Crystals of space group P4/mmm, with calculated Fermi velocity and density

For 12 crystals of space group P4/mmm, the Fermi velocity and density given here were computed at the LDA level using VASP 6.6.1.

```
crystal   mean Fermi velocity (×10⁵ m/s)  density (g/cm³)
AgPt                                 5.5             16.4
TiNb3                                4.0              8.1
CdHgO2                               3.7             10.8
RuW                                  6.3             16.5
TiNbN2                               8.5              7.2
MgCdTeSe                             5.9              6.1
CoMo                                 5.5             10.5
Pt2SiGe                              6.7             13.6
ZnPbSeS                              7.5              7.3
PtMo                                 4.6             16.4
Co2AgW                               2.1             13.6
Rh2WMo                               7.3             14.3
```

The highest Fermi velocity in the table belongs to TiNbN2 (8.5 ×10⁵ m/s), and the lowest to Co2AgW (2.1 ×10⁵ m/s). No clear relation between the Fermi velocity and the density is apparent in this table.